### Calculated density and band gap of crystals of space group Cmm2

The following table gives calculated values of density and band gap for 8 crystals of space group Cmm2. The calculations were carried out in VASP at the r2SCAN+rVV10 level. The column giving the mean atomic mass is determined by the formula of each crystal rather than by the calculations.

\begin{tabular}{lrrr}
\hline
crystal & mean atomic mass (u) & density (g/cm³) & band gap (eV) \\
\hline
B2PN & 16.7 & 2.1 & 0.953 \\
AlBN2 & 16.5 & 2.3 & 2.836 \\
ScBN2 & 20.9 & 2.6 & 0.000 \\
InBN2 & 38.4 & 4.6 & 0.262 \\
Al2Ga2Sb3P & 73.7 & 4.6 & 0.466 \\
BSbN2 & 40.1 & 5.4 & 0.000 \\
In8Te6SeS & 112.2 & 6.0 & 0.000 \\
TaWMo2Si8 & 65.1 & 7.9 & 0.000 \\
\hline
\end{tabular}

As a rule, though not without exceptions, the crystals with a higher density are those with a smaller band gap. Not all crystals follow the trend, as InBN2 and ScBN2 show. The density is higher for InBN2 (4.6 g/cm³ versus 2.6 g/cm³), but the band gap of InBN2, 0.262 eV, is larger than that of ScBN2, 0.000 eV.

Calculations of this kind do not show whether all of these crystals can actually be made, and some of them exist only on paper.